Listed here are 9 crystals of space group P4mm that contain nitrogen together with their lattice parameter a and net spin moment per atom, as calculated in VASP at the PBE level. The mean atomic mass is not a calculated result but follows directly from the formula.

```
crystal,a (Å),net moment per atom (μB),mean atomic mass (u)
HfNbCr2N2,3.07,0.0,67.23
Ta3Ru3N4,2.99,0.1,90.21
Hf2VMoN4,3.13,0.1,69.99
Zr2TiVN4,3.15,0.2,42.16
Zr2HfVN4,3.19,0.2,58.49
Hf3CrC2N2,3.22,0.3,79.94
Zr2HfCrN4,3.20,0.4,58.62
Zr4Cr2C3N3,3.22,0.4,45.58
Hf2CrMoN4,3.12,0.4,70.12
```

On the whole, the lattice parameter a tends to be larger where the net spin moment per atom is larger. Hf2CrMoN4 does not follow this pattern: its net spin moment per atom is larger than that of Zr2HfVN4 (0.4 μB against 0.2 μB), yet its lattice parameter a is smaller (3.12 Å against 3.19 Å). Splitting the table, the 4 crystals that contain zirconium give a mean lattice parameter a of 3.19 Å, while the others give 3.11 Å. Calculations of this kind do not show whether all of these crystals can be made, and some exist only on paper.